## Density of states near the Fermi level, surface energy and work function calculated for films with (110) faces that contain silicon

Listed here are 8 films with (110) faces that contain silicon together with their density of states near the Fermi level, surface energy and work function, which were obtained from PBEsol calculations in GPAW 26.7.0.

| crystal | crystal structure | film | DOS within 0.2 eV of the Fermi level (states/eV per atom) | surface energy (J/m²) | work function (eV) |
|---|---|---|---|---|---|
| SiSn3(110) | I-42d | 5.6 Å | 0.5 | 0.409 | 4.19 |
| ZrSi(110) | NiAs type | 9.6 Å | 0.4 | 1.373 | 4.41 |
| Ti2Si3Ge(110) | C222_1 | 11.9 Å | 0.6 | 1.903 | 4.81 |
| TiSiGe(110) | C2/c | 7.6 Å | 0.6 | 2.125 | 3.45 |
| TiWSi2Ge2(110) | F222 | 6.2 Å | 0.6 | 2.154 | 4.44 |
| WMoSi4(110) | P4/mmm | 4.5 Å | 0.7 | 2.421 | 4.50 |
| Ti3Co2NiSi3(110) | Amm2 | 3.5 Å | 0.8 | 2.593 | 3.85 |
| Mn2RuSi(110) | F-43m | 4.0 Å | 1.2 | 2.838 | 4.78 |

Among these crystals, Mn2RuSi(110) has the highest density of states near the Fermi level, 1.2 states/eV per atom, and ZrSi(110) the lowest density of states near the Fermi level, 0.4 states/eV per atom. Moving to entries with a higher density of states near the Fermi level, one usually finds that the surface energy is higher as well. Compared with ZrSi(110), SiSn3(110) has a higher density of states near the Fermi level (0.5 states/eV per atom vs. 0.4 states/eV per atom) and still a lower surface energy (0.409 J/m² vs. 1.373 J/m²), contrary to the trend.